## Computed values for point defects in crystals that contain beryllium: gap between filled and empty levels and change in volume per atom

Calculations with r2SCAN in the unnamed code give the gap between filled and empty levels and change in volume per atom of the 10 point defects in crystals that contain beryllium listed in the table below.

| crystal | crystal structure | defect | gap between filled and empty levels (eV) | change in volume (%) |
|---|---|---|---|---|
| BeO | P4_2/mnm | H-doped, cell of 64 atoms | 1.99 | 0.62 |
| BeCd3S4 | P-43m | Te-doped, cell of 32 atoms | 1.84 | 2.36 |
| MgBe3O4 | I-42m | Ga-doped, cell of 64 atoms | 0.42 | 0.80 |
| BeAg2SiS4 | I-4 | Sb-doped, cell of 40 atoms | 0.26 | 2.72 |
| BeAg2SnSe4 | I-4 | Bi-doped, cell of 32 atoms | 0.23 | 1.80 |
| BeSe | zinc blende | 3.7% I | 0.00 | 1.14 |
| BeTe | zinc blende | As-doped, cell of 54 atoms | 0.00 | 1.84 |
| BeSnAsP | Cc | B-doped, cell of 32 atoms | 0.00 | -1.36 |
| Zn4BeTe2Se3 | Imm2 | Li-doped, cell of 30 atoms | 0.00 | -0.27 |
| BeS | zinc blende | Bi-doped, cell of 54 atoms | 0.00 | 2.23 |

One looks in vain here for a clear link between the change in volume per atom and the gap between filled and empty levels.